Listed are 16 crystals of three elements with their density of states near the Fermi level, bulk modulus, shear modulus and elastic constant C13, as calculated in the unnamed code with PBEsol.

\begin{tabular}{lrrrr}
\hline
crystal & DOS within 0.2 eV of the Fermi level (states/eV per atom) & bulk modulus (GPa) & shear modulus (GPa) & C13 (GPa) \\
\hline
TlCuTe2 (I-42d) & 0.13 & 45.74 & 17.0 & 38.5 \\
SnSF2 (P4/mmm) & 0.86 & 60.00 & 32.7 & 1.1 \\
Sc2AlGa (P4/mmm) & 0.42 & 81.46 & 38.6 & 73.9 \\
Sc2BiP (P6\_3/mmc) & 0.66 & 81.93 & 23.6 & 71.1 \\
InCu2Au (P-3m1) & 0.30 & 115.91 & 21.8 & 107.5 \\
Ti2TaAl5 (P4/mmm) & 0.50 & 124.44 & 82.6 & 70.6 \\
ThNi2Si2 (I4/mmm) & 0.57 & 164.73 & 80.3 & 119.4 \\
Ti2AlN (P6\_3/mmc) & 0.46 & 165.90 & 126.1 & 94.7 \\
Ta2Al3Ni (R-3m) & 0.53 & 180.77 & 127.1 & 102.8 \\
TiAlW2 (P4/mmm) & 0.68 & 191.68 & 85.9 & 122.8 \\
TiAlC2 (P4/mmm) & 0.52 & 226.20 & 114.7 & 129.9 \\
NbV5C3 (P31m) & 0.55 & 230.77 & 80.7 & 114.4 \\
AlCuIr2 (P3m1) & 0.81 & 239.81 & 120.4 & 134.0 \\
Ta4WMo5 (P4/mmm) & 0.53 & 258.02 & 105.3 & 164.4 \\
TiMo2B6 (R-3m) & 0.42 & 295.65 & 194.1 & 194.0 \\
VWC2 (P-3m1) & 0.63 & 345.91 & 222.2 & 258.5 \\
\hline
\end{tabular}

The density of states near the Fermi level ranged from 0.13 states/eV per atom for TlCuTe2 to 0.86 states/eV per atom for SnSF2. Sorting by bulk modulus gave no clear order in density of states near the Fermi level.